For 8 crystals that contain hafnium, the table shows band gap and mean nearest-neighbour distance. These are results of rev-vdW-DF2 calculations run in VASP.

```
crystal             band gap (eV)  mean nearest-neighbour distance (Å)
Hf2W2Te5S3 (Pm)             0.000                                2.652
HfMoTe4 (P-6m2)             0.000                                2.813
HfWSnSe6 (P3m1)             0.000                                2.652
Hf2TaSe4S2 (P3m1)           0.000                                2.592
HfSn2Se6 (P-3m1)            0.326                                2.719
Hf2PtSe2S4 (P-3m1)          0.490                                2.524
ZrHf3S8 (R-3m)              0.788                                2.545
HfO2 (P4_2/nmc)             4.616                                2.064
```

As a rule, though with exceptions, a crystal with a larger band gap here has a smaller mean nearest-neighbour distance. HfSn2Se6 and Hf2TaSe4S2 are an exception. The band gap of HfSn2Se6, 0.326 eV, exceeds that of Hf2TaSe4S2, 0.000 eV, yet the mean nearest-neighbour distance of HfSn2Se6 is larger: 2.719 Å against 2.592 Å.